### Crystals that contain arsenic compared by Poisson's ratio, mean nearest-neighbour distance and maximum zone-centre phonon frequency without LO shift

Using r2SCAN+rVV10 in VASP, we computed the Poisson's ratio, mean nearest-neighbour distance and maximum zone-centre phonon frequency without LO shift of 8 crystals that contain arsenic. The table summarizes what came out.

| crystal | structure | Poisson's ratio | mean nearest-neighbour distance (Å) | max. phonon at Γ, no LO shift (cm⁻¹) |
|---|---|---|---|---|
| Al3As2P | I-4m2 | 0.262 | 2.415 | 437 |
| InAs | wurtzite | 0.296 | 2.633 | 215 |
| In3As2P | I-4m2 | 0.293 | 2.597 | 307 |
| Al3AsP2 | P3m1 | 0.262 | 2.378 | 448 |
| MoAsBr | R3m | 0.239 | 2.569 | 315 |
| AlGa2SbAs2 | P3m1 | 0.256 | 2.481 | 364 |
| Al3SbAs2 | I-4m2 | 0.265 | 2.504 | 376 |
| BAs | P-6m2 | 0.235 | 1.944 | 849 |

The highest Poisson's ratio in the table belongs to InAs, and the lowest Poisson's ratio belongs to BAs. The table shows a positive tendency between mean nearest-neighbour distance and Poisson's ratio. A larger mean nearest-neighbour distance mostly comes with a higher Poisson's ratio. MoAsBr and Al3As2P go against this tendency. The mean nearest-neighbour distance of MoAsBr (2.569 Å) is larger than that of Al3As2P (2.415 Å), yet its Poisson's ratio (0.239) is lower than the Poisson's ratio of Al3As2P (0.262).